The table below lists the density, volume per atom and density of states near the Fermi level of 8 crystals that contain gallium, all calculated with PBE+D4 in VASP.

\begin{tabular}{lrrrr}
\hline
crystal & structure & density (g/cm³) & volume per atom (Å³) & DOS within 0.2 eV of the Fermi level (states/eV per atom) \\
\hline
GaAs & rock salt & 6.43 & 18.7 & 0.545 \\
GaCuTeSe & P4/mmm & 7.05 & 20.0 & 0.421 \\
Ga2PN & P3m1 & 4.93 & 15.5 & 0.080 \\
GaSe & NiAs type & 6.04 & 20.4 & 0.279 \\
GaAgTeSe & P4/mmm & 7.20 & 22.2 & 0.409 \\
GaAuTeSe & P4/mmm & 8.93 & 22.0 & 0.368 \\
GaSe & rock salt & 6.14 & 20.1 & 0.400 \\
Al2GaCu2 & P3m1 & 5.75 & 14.5 & 0.311 \\
\hline
\end{tabular}

By and large, the higher the density, the larger the volume per atom. The tendency has exceptions, among them GaAs and GaSe (NiAs type). Although the density of GaAs is higher, at 6.43 g/cm³ against 6.04 g/cm³, its volume per atom is smaller: 18.7 Å³ against 20.4 Å³.

Mean atomic mass over volume per atom: that is all density is. In units of u and Å³, a factor of 1.6605 converts the ratio to g/cm³. Looking at volume per atom alone, GaAgTeSe leads with 22.2 Å³, and Al2GaCu2 trails with 14.5 Å³. The volume per atom follows no single direction along GaCuTeSe 20.0 Å³, GaAgTeSe 22.2 Å³, GaAuTeSe 22.0 Å³, even though just one element moves down its group. Among the 5 crystals that contain selenium, the mean volume per atom is 20.9 Å³. For all the others it is 16.2 Å³.